# Crystals that contain arsenic: density and volume per atom

Using r2SCAN as implemented in the unnamed plane-wave code, the density and volume per atom were calculated for 11 crystals that contain arsenic. The results are shown below. No calculation is needed for the mean atomic mass, which is determined by the formula alone.

```
crystal,structure,mean atomic mass (u),density (g/cm³),volume per atom (Å³)
LiFeAsO4,Pnma,28.81,4.312,11.1
Cu5SbAsO10,P1,39.67,5.536,11.9
AlGa3AsN3,P3m1,44.14,5.366,13.7
Al3GaAs2P2,P-1,45.31,3.382,22.2
Al6SbAs3P2,Cm,47.53,3.425,23.0
YScAsTe,Cm,84.10,5.579,25.0
Y2AsTe,R-3m,95.08,5.850,27.0
In6Sb2As3P,P3m1,99.02,6.759,24.3
NaHgAs,P4/nmm,99.50,6.898,24.0
LaAs,NiAs type,106.92,5.791,30.7
BaHfAs2,R-3m,116.42,7.264,26.6
```

If we order the crystals by volume per atom, the mean atomic mass mostly increases along the list as well. Check YScAsTe and NaHgAs for yourself. YScAsTe has the larger volume per atom (25.0 Å³, against 24.0 Å³ for NaHgAs), yet its mean atomic mass (84.10 u) is lower than that of NaHgAs (99.50 u). In this set, no crystal has a volume per atom above that of LaAs (30.7 Å³), and none has one below that of LiFeAsO4 (11.1 Å³).

It is worth remembering that calculations like these do not show which of the crystals can be made. Some exist only on paper.